Ionisation energy, electron affinity and minimum direct gap of films with (110) faces that contain nitrogen

Calculations with PBE in SIESTA provided the ionisation energy, electron affinity and minimum direct gap of the 11 films with (110) faces that contain nitrogen in the table. All crystal structures were relaxed beforehand with PBEsol.

```
crystal         crystal structure                     film  ionisation energy (eV)  electron affinity (eV)  minimum direct gap (eV)
BN(110)               zinc blende                    8.9 Å                    6.67                     4.4                      2.7
GaN(110)              zinc blende                   11.1 Å                    5.63                     4.0                      1.7
InN(110)              zinc blende                    3.5 Å                    5.32                     4.0                      1.4
Li4PC2N3(110)                Amm2                    6.0 Å                    4.67                     1.6                      3.1
ScAl2InN4(110)               Imma                   10.8 Å                    4.21                     2.7                      1.6
ScInN2(110)                P4/mmm                    4.5 Å                    3.64                     3.5                      0.6
Sc3AlInN5(110)               I4mm                    8.9 Å                    3.61                     2.8                      0.8
Sc4AlN5(110)               I4/mmm                    8.8 Å                    3.36                     3.0                      0.4
ScGa2N3(110)                    –  10 Å, Sc at the surface                    2.74                     1.3                      1.4
YSc2N3(110)                I4/mmm                    4.6 Å                    2.66                     2.3                      0.3
Ca3BN3(110)                P4/mmm                    7.5 Å                    2.45                     1.4                      1.1
```

The largest minimum direct gap in the table is found for Li4PC2N3(110), with 3.1 eV. The smallest minimum direct gap is that of YSc2N3(110), with 0.3 eV. The ionisation energy tends to increase with the minimum direct gap: crystals whose minimum direct gap is larger mostly have a higher ionisation energy. Although the minimum direct gap of ScGa2N3(110) (1.4 eV) is larger than that of ScInN2(110) (0.6 eV), the ionisation energy of ScGa2N3(110) (2.74 eV) is lower than that of ScInN2(110) (3.64 eV). The mean minimum direct gap is 0.8 eV over the 6 entries that contain scandium and 2.0 eV over all other entries.